For 6 films with (100) faces, the surface energy and mean nearest-neighbour distance were calculated at the MACE-MPA-0 level using MACE. The results are collected in the following table.

| crystal | crystal structure | film | surface energy (J/m²) | mean nearest-neighbour distance (Å) |
|---|---|---|---|---|
| Ir6Ru(100) | C2/m | 8.5 Å | 3.07 | 2.6161 |
| WSiGe(100) | Ibam | 12.0 Å | 1.72 | 2.5801 |
| LaIrSi3(100) | I4mm | 6.4 Å | 1.22 | 2.5422 |
| CoIrRu(100) | Imm2 | 4.0 Å | 2.66 | 2.5014 |
| Mg2ZnO3(100) | C2/m | 6.4 Å | 0.76 | 2.1302 |
| Ga3As2N(100) | Imm2 | 5.6 Å | 0.48 | 2.1080 |

- Crystals with a larger mean nearest-neighbour distance tend to have a higher surface energy as well.
- An exception: WSiGe(100) has a larger mean nearest-neighbour distance than CoIrRu(100) (2.5801 Å and 2.5014 Å), but the surface energy of WSiGe(100), 1.72 J/m², is lower than that of CoIrRu(100), 2.66 J/m².
- The mean nearest-neighbour distance is largest for Ir6Ru(100) and smallest for Ga3As2N(100), at 2.6161 Å and 2.1080 Å respectively.